This file holds Debye temperature and elastic constant C13 for 9 crystals of space group I4_1/amd that contain oxygen. The values come from r2SCAN calculations run in the unnamed plane-wave code. The mean atomic mass is not a calculated result. It follows from the formula.

| crystal | elastic Debye temperature (K) | mean atomic mass (u) | C13 (GPa) |
|---|---|---|---|
| CaWO4 | 319.21 | 48.0 | 47.42 |
| TaAlO4 | 577.84 | 45.3 | 169.51 |
| WPbO4 | 195.89 | 75.8 | 51.53 |
| TaGaO4 | 494.26 | 52.4 | 164.39 |
| TaBO4 | 740.80 | 42.6 | 194.99 |
| SnO2 | 421.75 | 50.2 | 121.72 |
| ZrO2 | 401.50 | 41.1 | 143.47 |
| SrWO4 | 267.80 | 55.9 | 38.76 |
| TiO2 | 595.19 | 26.6 | 153.43 |

In most cases, the Debye temperature is higher where the elastic constant C13 is higher. This is a tendency, not a rule. TaAlO4 is an exception. Its elastic constant C13 is higher than that of TiO2 (169.51 GPa against 153.43 GPa). Yet its Debye temperature is lower: 577.84 K against 595.19 K.